# Overview of mean nearest-neighbour distance and effective electron mass in crystals that contain iron

For 7 crystals that contain iron, the mean nearest-neighbour distance and effective electron mass were calculated with r2SCAN+rVV10 using VASP, and the results are given below.

```
crystal     structure  mean nearest-neighbour distance (Å)  electron mass (mₑ)
NbFeP    half-Heusler                                 2.39               0.289
TaFeSb   half-Heusler                                 2.56               0.348
NbFeBi   half-Heusler                                 2.61               0.354
BiFeO3           P4mm                                 1.98               1.746
FeO4             C2/c                                 1.59               1.882
BiFeO3            R3c                                 2.02               3.434
ScFeO3           P4mm                                 1.93               4.012
```

Most crystals with a larger effective electron mass show a smaller mean nearest-neighbour distance, although the pattern is not strict. NbFeBi has a larger effective electron mass than NbFeP (0.354 mₑ against 0.289 mₑ), yet its mean nearest-neighbour distance is larger: 2.61 Å against 2.39 Å. Of all entries, ScFeO3 has the largest effective electron mass, 4.012 mₑ, and NbFeP the smallest, 0.289 mₑ.